For 11 crystals of space group P-42m, the band gap, volume per atom and electronic permittivity listed here come from calculations with PBEsol, carried out in VASP. One column stands apart: the mean atomic mass is read off the formula, not obtained from the calculations. Band gaps calculated with PBEsol are usually smaller than the measured ones.

```
crystal	mean atomic mass (u)	band gap (eV)	volume per atom (Å³)	electronic relative permittivity
AlGaB2N4	22	3.239	8.20	5.175
ScGaB2N4	24	2.225	8.91	7.024
HfTi3O8	38	2.446	9.92	7.175
ZrTi3O8	30	2.427	10.02	7.289
ScAl2BN4	21	2.197	10.05	6.134
HfSn3O8	55	1.729	11.26	5.264
ZnGa2S4	48	2.064	20.18	6.307
Li2VCuS4	32	1.231	22.97	4.271
LiNbAg2S4	55	1.478	26.22	4.458
Li2NbAgS4	43	2.082	26.60	3.743
Mg4Te2SeS	58	1.686	28.51	5.138
```

There is a general trend linking the two properties. Crystals whose volume per atom is larger mostly have an electronic permittivity that is lower. ZrTi3O8 and AlGaB2N4 go against the tendency: ZrTi3O8 has the larger volume per atom of the two (10.02 Å³ against 8.20 Å³), while its electronic permittivity is higher (7.289 against 5.175). Li2NbAgS4 has the lowest electronic permittivity in the table (3.743), and ZrTi3O8 the highest (7.289). The 3 crystals in the table that contain lithium have a mean electronic permittivity of 4.157, compared with 6.188 for the rest.